### Crystals of space group Pmm2: minimum direct gaps

This table holds calculated minimum direct gaps for 12 crystals of space group Pmm2. The method is LAK, and the program is VASP. All structures were first relaxed with PBEsol. The calculations here then started from them. Mean atomic mass is given for reference. It is determined by the formula, not computed.

```
crystal,minimum direct gap (eV),mean atomic mass (u)
LaVPb2O6,1.69,70.02
LaTaPb2O6,2.41,83.03
LiHf2GaO6,2.47,52.96
LiHf2InO6,2.90,57.47
ZrHf3Se8,0.74,104.87
LiHf2AlO6,3.33,48.69
Sr2ZrTiO6,3.50,41.03
Ba2LaTaO6,3.82,69.05
VPb2BiO6,1.29,77.03
BaSrZrTiO6,3.10,46.00
ZrTiPb2O6,2.92,64.95
Ca2LaTaO6,2.83,49.60
```

The minimum direct gap ranges from 0.74 eV for ZrHf3Se8 up to 3.82 eV for Ba2LaTaO6. Crystals with a higher mean atomic mass mostly have a smaller minimum direct gap. Compare Ba2LaTaO6 and Ca2LaTaO6. The mean atomic mass of Ba2LaTaO6 is higher, 69.05 u against 49.60 u, but its minimum direct gap is larger: 3.82 eV against 2.83 eV. ZrTiPb2O6 against LiHf2GaO6 is another exception. ZrTiPb2O6 has the higher mean atomic mass, 64.95 u against 52.96 u, yet its minimum direct gap is larger: 2.92 eV against 2.47 eV. LaVPb2O6 (mean atomic mass 70.02 u) and Ba2LaTaO6 (mean atomic mass 69.05 u) are nearly level in mean atomic mass. In minimum direct gap they differ clearly, 1.69 eV against 3.82 eV. The minimum direct gap does not change monotonically down the group: LiHf2AlO6 3.33 eV, LiHf2GaO6 2.47 eV, LiHf2InO6 2.90 eV.